# Strontium-doped crystals: maximum gap near the Fermi level, distance to the site's neighbours and change in volume per atom

A table of 12 strontium-doped crystals is given below, with the maximum gap near the Fermi level, distance to the site's neighbours and change in volume per atom of each. These quantities were computed with PBEsol, and VASP 6.6.1 was used for the calculations.

\begin{tabular}{lrrrrr}
\hline
crystal & crystal structure & defect & max. gap near the Fermi level (eV) & mean distance to neighbours (Å) & change in volume (\%) \\
\hline
K3NaS2O8 & P-3m1 & Sr-doped, cell of 42 atoms & 5.1 & 2.447 & 3.0 \\
AlN & rock salt & Sr-doped, cell of 54 atoms & 4.4 & 2.257 & 4.2 \\
CaMgC2N4 & C2/m & Sr-doped, cell of 32 atoms & 3.4 & 2.513 & 2.4 \\
LaCuO2 & R-3m & Sr-doped, cell of 32 atoms & 2.5 & 2.520 & 0.4 \\
Ba2ZrSnO6 & P4/mmm & Sr-doped, cell of 30 atoms & 2.4 & 2.907 & -0.6 \\
Ba2ZrTiO6 & Fm-3m & Sr-doped, cell of 40 atoms & 2.4 & 2.849 & -0.6 \\
Ba2ZrPbO6 & Fm-3m & Sr-doped, cell of 40 atoms & 2.3 & 2.960 & -0.5 \\
CsKH2 & R-3m & Sr-doped, cell of 28 atoms & 2.2 & 2.529 & -2.0 \\
K2PdCl4 & P4/mmm & Sr-doped, +0.75\% biaxial strain in the (001) plane, cell of 28 atoms & 1.8 & 3.025 & -1.7 \\
K3Au3Sb2 & R-3m & Sr-doped, cell of 32 atoms & 0.8 & 3.601 & -0.9 \\
CdTe & zinc blende & Sr-doped, cell of 32 atoms & 0.7 & 3.136 & 2.5 \\
Y3Sc2InN6 & P2/m & Sr-doped, cell of 24 atoms & 0.7 & 2.521 & 4.0 \\
\hline
\end{tabular}

It can be seen that distance to the site's neighbours and maximum gap near the Fermi level mostly run in opposite directions: the crystals with a larger distance to the site's neighbours usually have a smaller maximum gap near the Fermi level. An exception to this tendency is formed by Sr-doped Ba2ZrPbO6 and Sr-doped Y3Sc2InN6. The distance to the site's neighbours of Sr-doped Ba2ZrPbO6 is larger (2.960 Å against 2.521 Å), yet its maximum gap near the Fermi level (2.3 eV) is larger than that of Sr-doped Y3Sc2InN6 (0.7 eV).